We calculated the band gaps of 16 crystals that contain germanium. The method was r2SCAN+rVV10, and the program was VASP. The geometries used here come from an earlier relaxation with rVV10. The mean atomic mass is derived from the formula of each crystal. It is not an output of the calculations.

| crystal | structure | mean atomic mass (u) | band gap (eV) |
|---|---|---|---|
| GeSnO2 | Pmn2_1 | 55.83 | 1.649 |
| Ge3SnSe3S | Pm | 75.70 | 1.057 |
| Y2Ge2Te5 | P-3m1 | 106.79 | 1.029 |
| GeBi2Sb2S7 | P3m1 | 79.88 | 0.666 |
| Ge4TeSeSO | Pm | 68.14 | 0.482 |
| GeBi2Te4 | R3m | 143.00 | 0.439 |
| GeBi2Sb2Te7 | P3m1 | 135.61 | 0.428 |
| GeBi2Sb2Se7 | P3m1 | 107.24 | 0.313 |
| GeSnTe2 | Pmn2_1 | 111.63 | 0.304 |
| GeSb2S4 | R3m | 63.48 | 0.223 |
| ZrSi4Ge2C3 | P3m1 | 38.49 | 0.000 |
| Ge2C3 | R3m | 36.26 | 0.000 |
| InGe2SbTe5 | P3m1 | 113.32 | 0.000 |
| AlGe2SbTe5 | P3m1 | 103.56 | 0.000 |
| GeSe2 | CdI2 type | 76.86 | 0.000 |
| ScInGe2Te5 | P3m1 | 104.78 | 0.000 |

In the series GeBi2Sb2S7 0.666 eV, GeBi2Sb2Se7 0.313 eV, GeBi2Sb2Te7 0.428 eV, one element moves down its group. The band gap does not change in one direction throughout. The data give no sign of a systematic connection between band gap and mean atomic mass. Of the crystals listed, 3 contain tin. These have a mean band gap of 1.003 eV, compared with 0.275 eV for the remainder.